# Volume per atom, density, formation energy and bulk modulus of crystals that contain antimony: calculated values

We calculated the volume per atom, density, formation energy and bulk modulus of 10 crystals that contain antimony using PBE+D4 as implemented in CP2K. The table below collects the values.

| crystal | volume per atom (Å³) | density (g/cm³) | formation energy (eV/atom) | bulk modulus (GPa) |
|---|---|---|---|---|
| Al6Sb2As3P (Cm) | 24.356 | 3.756 | −0.3266 | 68 |
| Al3SbAs2 (I-4m2) | 24.825 | 3.930 | −0.2782 | 65 |
| Al2SbAs (P3m1) | 25.957 | 4.009 | −0.2205 | 61 |
| BiSbSe3 (R3m) | 27.345 | 6.894 | −0.3090 | 43 |
| AlInSbAs (Pmm2) | 28.740 | 4.889 | −0.1556 | 54 |
| In4SbAsP2 (P-4m2) | 28.763 | 5.181 | −0.1274 | 55 |
| GaSb (zinc blende) | 28.872 | 5.506 | −0.1097 | 45 |
| In3SbAsP (Cm) | 29.695 | 5.332 | −0.1255 | 52 |
| AlIn2Sb2P (P3m1) | 29.865 | 4.922 | −0.1155 | 52 |
| Al4BiSb3 (P-4m2) | 30.016 | 4.718 | −0.0337 | 51 |

Broadly, the crystals with the higher bulk moduli were those with the lower densities. One exception was In4SbAsP2 compared with Al4BiSb3. Its bulk modulus was higher, at 55 GPa versus 51 GPa, but its density, at 5.181 g/cm³, was higher than the 4.718 g/cm³ of Al4BiSb3. For the 6 crystals that contain arsenic, the average bulk modulus was 59 GPa. The remaining crystals averaged 48 GPa.